The table holds calculated formation energy, lattice parameter b and lattice parameter a. It covers 7 crystals of space group P2/m that contain tellurium. The calculations used SevenNet-l3i5 in SevenNet.

| crystal | formation energy (eV/atom) | b (Å) | a (Å) |
|---|---|---|---|
| ZrCrAgTe4 | −0.4233 | 4.02 | 7.14 |
| NbPtTe2Se2 | −0.4491 | 3.80 | 6.62 |
| GaInTeSe | −0.3105 | 4.22 | 7.34 |
| ZnHgPb6Te8 | −0.3309 | 4.63 | 7.99 |
| GaInTe2 | −0.2512 | 4.34 | 7.51 |
| NbMoTe2Se2 | −0.4748 | 3.49 | 6.09 |
| GeSnTe2 | −0.1771 | 4.40 | 7.62 |

The largest lattice parameter b belongs to ZnHgPb6Te8, at 4.63 Å. The smallest lattice parameter b belongs to NbMoTe2Se2, at 3.49 Å. Rank the crystals by lattice parameter a. The ranking by lattice parameter b is exactly the same. Split the table. The 3 crystals that contain selenium average 3.84 Å in lattice parameter b. The others average 4.35 Å.